This table holds calculated net spin moments per atom for 7 crystals of space group P-62m. The method is PBEsol, and the program is FLEUR MaX-R8.1. The structures used here were relaxed with PBE in advance. The mean atomic mass is derived from the formula alone.

\begin{tabular}{lrr}
\hline
crystal & net moment per atom (μB) & mean atomic mass (u) \\
\hline
Mn2P & 1.16 & 46.95 \\
GdInAu & 2.37 & 156.35 \\
MnNiP & 0.77 & 48.20 \\
ScFeGe & 0.59 & 57.81 \\
Fe2P & 0.97 & 47.55 \\
FeCuP & 0.62 & 50.12 \\
Fe2As & 1.04 & 62.20 \\
\hline
\end{tabular}

Here mean atomic mass says little about net spin moment per atom. Of all entries, GdInAu has the largest net spin moment per atom (2.37 μB) and ScFeGe the smallest (0.59 μB).